## Mean nearest-neighbour distance, density, refractive index and static permittivity for a set of crystals of space group Cmc2_1 that contain nitrogen

Each row of the table below is one of 8 crystals of space group Cmc2_1 that contain nitrogen. The columns give the mean nearest-neighbour distance, density, refractive index and static permittivity, which we calculated with PBEsol in Quantum ESPRESSO.

```json
[
  {"crystal": "AlGa2N3", "mean nearest-neighbour distance (Å)": 1.9083, "density (g/cm³)": 5.208, "long-wavelength refractive index": 2.314, "static relative permittivity": 9.8},
  {"crystal": "Ge2N2O", "mean nearest-neighbour distance (Å)": 1.7914, "density (g/cm³)": 4.534, "long-wavelength refractive index": 2.030, "static relative permittivity": 7.6},
  {"crystal": "Al3As2N", "mean nearest-neighbour distance (Å)": 2.0998, "density (g/cm³)": 3.851, "long-wavelength refractive index": 3.060, "static relative permittivity": 13.3},
  {"crystal": "AlB2N3", "mean nearest-neighbour distance (Å)": 1.6292, "density (g/cm³)": 3.490, "long-wavelength refractive index": 2.182, "static relative permittivity": 9.1},
  {"crystal": "NaSi2N3", "mean nearest-neighbour distance (Å)": 1.8317, "density (g/cm³)": 3.152, "long-wavelength refractive index": 2.053, "static relative permittivity": 8.5},
  {"crystal": "LiSi2N3", "mean nearest-neighbour distance (Å)": 1.7726, "density (g/cm³)": 2.989, "long-wavelength refractive index": 2.083, "static relative permittivity": 8.8},
  {"crystal": "Si2N2O", "mean nearest-neighbour distance (Å)": 1.6703, "density (g/cm³)": 2.775, "long-wavelength refractive index": 1.844, "static relative permittivity": 6.3},
  {"crystal": "Al3P2N", "mean nearest-neighbour distance (Å)": 2.0667, "density (g/cm³)": 2.661, "long-wavelength refractive index": 2.854, "static relative permittivity": 11.8}
]
```

The static permittivity and the mean nearest-neighbour distance tended to move together. Crystals whose static permittivity was higher mostly had a mean nearest-neighbour distance that was larger. The trend breaks for AlB2N3 and Ge2N2O. Although the static permittivity of AlB2N3 is higher (9.1, compared with 7.6 for Ge2N2O), the mean nearest-neighbour distance of AlB2N3 is smaller (1.6292 Å, compared with 1.7914 Å). Of all the crystals, Al3As2N had the largest mean nearest-neighbour distance (2.0998 Å), while AlB2N3 had the smallest (1.6292 Å).